**Table of density and lattice parameter a for crystals of space group Cmmm that contain fluorine**

Here we give the density and lattice parameter a of 9 crystals of space group Cmmm that contain fluorine. The values come from PET-OMat-S calculations in UPET. The mean atomic mass needs no calculation. The formula fixes it.

```
crystal,density (g/cm³),a (Å),mean atomic mass (u)
MnCuF4,4.293,6.79,32.41
LiFeF4,3.366,6.46,23.13
KAl2TlF8,4.381,7.31,37.45
MnCoF4,4.059,6.87,31.64
Mg3CdF8,3.733,6.78,28.11
NaMnF4,3.144,6.89,25.65
MgMnF4,3.415,6.84,25.87
Ta3O7F,8.217,6.49,61.26
Nb3O7F,4.889,6.55,37.25
```

The density does not follow the lattice parameter a in any clear way here. The lattice parameter a is largest for KAl2TlF8 (7.31 Å) and smallest for LiFeF4 (6.46 Å).